Crystals that contain iron and their elastic constant C44 and degree of spin polarisation near the Fermi level

The table contains 14 crystals that contain iron. For each crystal it shows the elastic constant C44 and degree of spin polarisation near the Fermi level, calculated with PBEsol in Quantum ESPRESSO 7.5.

<table>
<tr><th>crystal</th><th>C44 (GPa)</th><th>degree of spin polarisation (%)</th></tr>
<tr><td>TiFeSb (half-Heusler)</td><td>40.1</td><td>66.08</td></tr>
<tr><td>V2AlFe3 (P4/mmm)</td><td>112.2</td><td>50.70</td></tr>
<tr><td>Fe3N (P-6m2)</td><td>97.8</td><td>37.00</td></tr>
<tr><td>FePt (CsCl type)</td><td>101.7</td><td>82.33</td></tr>
<tr><td>FeNi2Sb (Heusler)</td><td>75.3</td><td>61.66</td></tr>
<tr><td>MnFe2Si (Heusler)</td><td>184.8</td><td>98.04</td></tr>
<tr><td>VFe2Si (Heusler)</td><td>131.3</td><td>78.16</td></tr>
<tr><td>FePd3 (P4/mmm)</td><td>104.3</td><td>41.92</td></tr>
<tr><td>AlFe3B (Pm-3m)</td><td>74.7</td><td>71.01</td></tr>
<tr><td>FeCo3 (Cu3Au type)</td><td>154.6</td><td>66.38</td></tr>
<tr><td>AlFe3H (Pm-3m)</td><td>103.6</td><td>83.57</td></tr>
<tr><td>AlFe (CsCl type)</td><td>154.9</td><td>73.70</td></tr>
<tr><td>TaFe3 (Cu3Au type)</td><td>137.2</td><td>36.55</td></tr>
<tr><td>Fe3PdN (Pm-3m)</td><td>91.9</td><td>62.63</td></tr>
</table>

There is no clear trend linking the degree of spin polarisation near the Fermi level to the elastic constant C44 in this set of crystals. MnFe2Si has the highest elastic constant C44, 184.8 GPa. TiFeSb has the lowest, 40.1 GPa.